Results for crystals of space group P6_3/m: volume per atom and formation energy

The following values of volume per atom and formation energy were obtained from PBE+U calculations in VASP 6.6.1 for 10 crystals of space group P6_3/m. The mean atomic masses are obtained from the formulas, not from the calculations.

```json
[
  {"crystal": "Gd3Co2B6", "volume per atom (Å³)": 14.20, "mean atomic mass (u)": 59, "formation energy (eV/atom)": -0.23},
  {"crystal": "GdIr3B4", "volume per atom (Å³)": 11.60, "mean atomic mass (u)": 97, "formation energy (eV/atom)": -0.45},
  {"crystal": "Ni2S3O9", "volume per atom (Å³)": 14.32, "mean atomic mass (u)": 26, "formation energy (eV/atom)": -1.47},
  {"crystal": "Na2MnGe3O9", "volume per atom (Å³)": 13.44, "mean atomic mass (u)": 31, "formation energy (eV/atom)": -2.02},
  {"crystal": "Cs2MnGe3O9", "volume per atom (Å³)": 15.69, "mean atomic mass (u)": 46, "formation energy (eV/atom)": -2.07},
  {"crystal": "Na2VGe3O9", "volume per atom (Å³)": 13.68, "mean atomic mass (u)": 31, "formation energy (eV/atom)": -2.16},
  {"crystal": "Cs2VGe3O9", "volume per atom (Å³)": 16.08, "mean atomic mass (u)": 45, "formation energy (eV/atom)": -2.22},
  {"crystal": "Rb2VGe3O9", "volume per atom (Å³)": 15.34, "mean atomic mass (u)": 39, "formation energy (eV/atom)": -2.22},
  {"crystal": "Gd3WBr3O6", "volume per atom (Å³)": 16.64, "mean atomic mass (u)": 76, "formation energy (eV/atom)": -2.91},
  {"crystal": "Ba4V2O9", "volume per atom (Å³)": 16.70, "mean atomic mass (u)": 53, "formation energy (eV/atom)": -2.93}
]
```

On the whole, a larger volume per atom goes together with a lower formation energy in this table. An exception is found in Gd3Co2B6 and Na2MnGe3O9: although the volume per atom of Gd3Co2B6 is larger (14.20 Å³ against 13.44 Å³), its formation energy is higher than that of Na2MnGe3O9 (-0.23 eV/atom against -2.02 eV/atom). The volume per atom ranges from 11.60 Å³ for GdIr3B4 to 16.70 Å³ for Ba4V2O9.